The change in volume per atom and substitution energy of 7 titanium-doped crystals were computed with PBE+D3(BJ). The unnamed code was used for all runs, and the table shows the results.

<table>
<tr><th>crystal</th><th>crystal structure</th><th>defect</th><th>change in volume (%)</th><th>substitution energy (eV)</th></tr>
<tr><td>HfS2</td><td>CdI2 type</td><td>Ti-doped, cell of 27 atoms</td><td>-1.75</td><td>0.983</td></tr>
<tr><td>HfNbSnS6</td><td>P3m1</td><td>Ti-doped, cell of 36 atoms</td><td>-1.38</td><td>0.842</td></tr>
<tr><td>Al3Tl3TeSe5</td><td>Cm</td><td>Ti-doped, cell of 36 atoms</td><td>-0.67</td><td>0.721</td></tr>
<tr><td>ZrHf2Te3Se3</td><td>P3m1</td><td>Ti-doped, cell of 36 atoms</td><td>-1.18</td><td>0.574</td></tr>
<tr><td>NbSbS4</td><td>P-6m2</td><td>Ti-doped, cell of 24 atoms</td><td>0.31</td><td>-0.146</td></tr>
<tr><td>LuNbSe4</td><td>P-6m2</td><td>Ti-doped, −1% biaxial strain in the (0001) plane, cell of 24 atoms</td><td>-0.20</td><td>-0.296</td></tr>
<tr><td>Bi3SbTe3Se3</td><td>Cm</td><td>Ti-doped, cell of 30 atoms</td><td>-1.76</td><td>-0.934</td></tr>
</table>

The data give no clear trend between the change in volume per atom and the substitution energy. Of the crystals in the table, 3 contain hafnium. They average 0.800 eV in substitution energy. The remaining crystals average -0.164 eV.

The highest substitution energy belongs to Ti-doped HfS2, at 0.983 eV. The lowest belongs to Ti-doped Bi3SbTe3Se3, at -0.934 eV. Ti-doped HfS2 and Ti-doped Bi3SbTe3Se3 are close in change in volume per atom, at -1.75 % and -1.76 %. In substitution energy they are far apart, at 0.983 eV and -0.934 eV. Each defect is neutral. Its energy is given for atoms exchanged with the pure elements.